Computed mean nearest-neighbour distance and density of states near the Fermi level of crystals that contain platinum

We calculate the mean nearest-neighbour distance and density of states near the Fermi level of 18 crystals that contain platinum with r2SCAN+SOC in the unnamed plane-wave code and collect the values in the table below. The mean atomic mass does not come from the calculations. It follows from the formula.

| crystal | mean nearest-neighbour distance (Å) | DOS within 0.2 eV of the Fermi level (states/eV per atom) | mean atomic mass (u) |
|---|---|---|---|
| Pd3Pt (I4/mmm) | 2.77 | 1.753 | 128.6 |
| AuPt7 (Fm-3m) | 2.80 | 1.288 | 195.3 |
| AgPt7 (Fm-3m) | 2.79 | 1.192 | 184.2 |
| CuPt7 (Fm-3m) | 2.76 | 1.158 | 178.6 |
| CuPt8 (I4/mmm) | 2.71 | 1.133 | 180.5 |
| TaPt3 (Cu3Au type) | 2.81 | 1.111 | 191.5 |
| LiPt7 (Fm-3m) | 2.76 | 1.096 | 171.6 |
| Pt5Mo (P-62m) | 2.76 | 1.057 | 178.6 |
| Pt3Ru2 (R-3m) | 2.67 | 1.014 | 157.5 |
| TiCuPtW (P4mm) | 2.64 | 0.889 | 122.6 |
| HfAu7Pt (Imm2) | 2.80 | 0.467 | 194.7 |
| PtSe2 (Pnnm) | 2.53 | 0.461 | 117.7 |
| CdPtTeSe (P4/mmm) | 2.79 | 0.333 | 128.5 |
| PtSi (Pnma) | 2.41 | 0.232 | 111.6 |
| NiPtSi2 (Pmc2_1) | 2.32 | 0.222 | 77.5 |
| Pt2Si (P-62m) | 2.41 | 0.201 | 139.4 |
| AlPt (P2_13) | 2.60 | 0.155 | 111.0 |
| CoPtO2 (R-3m) | 1.92 | 0.113 | 71.5 |

The table shows a tendency for the mean atomic mass to increase with the density of states near the Fermi level. Pd3Pt breaks the pattern relative to HfAu7Pt. Its density of states near the Fermi level is higher (1.753 states/eV per atom against 0.467 states/eV per atom), and still its mean atomic mass is lower (128.6 u against 194.7 u). CoPtO2 shows the lowest density of states near the Fermi level, 0.113 states/eV per atom, and Pd3Pt the highest, 1.753 states/eV per atom.